In the following table, 7 films with (100) faces are compared by their work function and density of states near the Fermi level. These values come from calculations with AM05 in SIESTA 5.4.2. A separate method, PBEsol, was used to relax the crystal structures before these calculations were made.

| crystal | crystal structure | film | work function (eV) | DOS within 0.2 eV of the Fermi level (states/eV per atom) |
|---|---|---|---|---|
| TaNb(100) | Cmmm | 9.8 Å | 3.0 | 0.88 |
| CoRh2Ru(100) | – | 8 Å, Ru at the surface | 5.2 | 1.55 |
| FeP(100) | Pnma | 10.2 Å | 4.8 | 0.78 |
| La3Sc(100) | Imm2 | 7.2 Å | 1.9 | 1.65 |
| YRu2P2(100) | I4/mmm | 8.0 Å | 3.9 | 0.56 |
| ZrCuSi2(100) | P4/nmm | 7.3 Å | 4.1 | 0.57 |
| PdPtGe2(100) | Pmn2_1 | 7.3 Å | 4.5 | 0.43 |

CoRh2Ru(100) has the largest work function in the table (5.2 eV), while the smallest work function belongs to La3Sc(100) (1.9 eV). No clear tendency links the work function to the density of states near the Fermi level in these results.